**Crystals of space group P-6m2: mean nearest-neighbour distance, density and density of states near the Fermi level**

Calculated with rev-vdW-DF2 in Quantum ESPRESSO: mean nearest-neighbour distance, density and density of states near the Fermi level of 15 crystals of space group P-6m2. No calculation went into the mean atomic mass. It is taken from the formula.

```
crystal,mean nearest-neighbour distance (Å),density (g/cm³),DOS within 0.2 eV of the Fermi level (states/eV per atom),mean atomic mass (u)
TaBiTe4,2.9792,8.25,0.9,150.05
CdPbTe2,2.9155,5.69,0.4,143.70
Ga2BiBr,2.7128,5.75,0.3,107.08
WSbCl,2.6910,9.00,0.8,113.68
ReTeSe,2.6233,9.51,1.0,130.93
NbReTe2S2,2.6104,7.48,1.0,99.74
CrWP2I2,2.5665,7.60,0.7,91.93
ReWSe4,2.5365,9.31,0.6,114.32
RuWP2Br2,2.5239,7.29,1.2,84.44
VMoP2Cl2,2.4735,4.59,0.9,46.62
NbWS4,2.4464,6.02,0.4,67.50
TiReS4,2.4131,5.48,0.7,60.39
CdSiS2,2.3771,3.78,0.2,51.15
Co2SeSO,2.1741,6.22,0.8,48.98
CdSiO2,1.8839,5.54,0.1,43.12
```

As a rule, where the density is higher, the mean atomic mass is higher too. The tendency does not always hold. For CrWP2I2, the density is higher than for CdPbTe2 (7.60 g/cm³ against 5.69 g/cm³), and still its mean atomic mass is lower (91.93 u against 143.70 u). Volume per atom decides it. For CdPbTe2 it is 41.9 Å³, for CrWP2I2 only 20.1 Å³. Because density is mean atomic mass over volume per atom, CdPbTe2 ends up less dense than CrWP2I2 in spite of its heavier atoms. Of the crystals listed, 3 contain cadmium. For them the density averages 5.00 g/cm³. The remaining crystals average 7.21 g/cm³.